# Comparing films that contain titanium by density of states near the Fermi level and work function

For each of 14 films that contain titanium, the table gives the density of states near the Fermi level and work function, computed with PBE using the CP2K 2026.2 code. Before any of these values were calculated, the structures were relaxed using PBEsol.

| crystal | crystal structure | film | DOS within 0.2 eV of the Fermi level (states/eV per atom) | work function (eV) |
|---|---|---|---|---|
| TiMoSi2(100) | Pmn2_1 | 7.9 Å | 0.71 | 4.34 |
| Ti2NbN3(001) | Immm | 13.6 Å | 0.42 | 3.42 |
| TiAl2(001) | I4_1/amd | 18.1 Å | 0.43 | 4.43 |
| TiRu(110) | CsCl type | 6.5 Å | 0.72 | 4.62 |
| Ti2O3(0001) | R-3c | 6.9 Å | 1.23 | 2.96 |
| Ti3O2(10-11) | R-3c | 8.4 Å | 0.63 | 2.76 |
| TiRu2(001) | I4_1/amd | 17.6 Å | 1.23 | 4.53 |
| ZrTi2N3(110) | I4/mmm | 6.5 Å | 0.38 | 2.60 |
| HfTiB2(100) | Pmn2_1 | 4.7 Å | 0.84 | 3.72 |
| TiNiSi2(100) | Pmn2_1 | 7.6 Å | 0.45 | 4.26 |
| TiN(110) | rock salt | 10.4 Å | 0.45 | 3.09 |
| HfTiSi2(100) | Pmn2_1 | 5.5 Å | 0.52 | 4.00 |
| ZrTiSi2(010) | Pmc2_1 | 15.4 Å | 0.61 | 3.81 |
| TiSi2(001) | Cmcm | 7.1 Å | 0.46 | 4.58 |

TiRu2(001) and TiSi2(001) have almost the same work function, 4.53 eV and 4.58 eV, yet their density of states near the Fermi level differs clearly: 1.23 states/eV per atom against 0.46 states/eV per atom. There is no obvious pattern linking the work function to the density of states near the Fermi level in this set. Among the 3 crystals that contain nitrogen, the mean density of states near the Fermi level comes to 0.42 states/eV per atom, whereas the other crystals average 0.71 states/eV per atom.